Volume per atom and net spin moment per atom of selected crystals of space group Pm

The volume per atom and net spin moment per atom of 7 crystals of space group Pm were calculated with PBEsol, using VASP, and are collected in the table. Unlike the other columns, the mean atomic mass comes directly from the formula.

| crystal | volume per atom (Å³) | net moment per atom (μB) | mean atomic mass (u) |
|---|---|---|---|
| MgMnCu4Si2S8 | 18.06 | 0.312 | 40.4 |
| HfTiVWO8 | 17.87 | 0.182 | 49.1 |
| HfTi2VO8 | 17.13 | 0.083 | 37.8 |
| FeCoSb2PS | 16.18 | 0.121 | 70.2 |
| MnAl5Co2AuPt | 13.00 | 0.126 | 70.0 |
| Co3IrSi4 | 11.98 | 0.053 | 60.2 |
| CrW3CN3 | 9.70 | 0.128 | 82.2 |

The volume per atom ranges from 9.70 Å³ for CrW3CN3 to 18.06 Å³ for MgMnCu4Si2S8. The mean atomic mass tends to fall as the volume per atom rises. Compare FeCoSb2PS with Co3IrSi4: the volume per atom is 16.18 Å³ and 11.98 Å³ respectively, so FeCoSb2PS has the larger volume per atom, yet its mean atomic mass is higher (70.2 u against 60.2 u).